The mean nearest-neighbour distance, formation energy, band gap and Fermi velocity listed here for 7 crystals that contain aluminium are calculated values. We obtained them with LDA in SIESTA 5.4.2.

\begin{tabular}{lrrrrr}
\hline
crystal & structure & mean nearest-neighbour distance (Å) & formation energy (eV/atom) & band gap (eV) & mean Fermi velocity (×10⁵ m/s) \\
\hline
AlBAsN & Pmm2 & 1.810 & -0.510 & 0.00 & 8.423 \\
AlSbAs2 & P-4m2 & 2.539 & 0.055 & 0.00 & 5.480 \\
Al2CuRu & P4/mmm & 2.543 & -0.513 & 0.00 & 6.668 \\
TiAlRu2 & Heusler & 2.593 & -0.768 & 0.00 & 3.460 \\
Al2CuAu & P2/m & 2.599 & -0.211 & 0.00 & 9.053 \\
ScAlAs2 & P4/mmm & 2.645 & -0.813 & 0.00 & 6.045 \\
TaAlPt2 & P4/mmm & 2.660 & -0.854 & 0.00 & 4.707 \\
\hline
\end{tabular}

The formation energy ranges from -0.854 eV/atom for TaAlPt2 to 0.055 eV/atom for AlSbAs2. As a rule, the formation energy is lower where the mean nearest-neighbour distance is larger. This is a tendency, not a strict law. Compare Al2CuAu with Al2CuRu. Although Al2CuAu has the larger mean nearest-neighbour distance (2.599 Å, against 2.543 Å), its formation energy of -0.211 eV/atom is higher than the -0.513 eV/atom of Al2CuRu.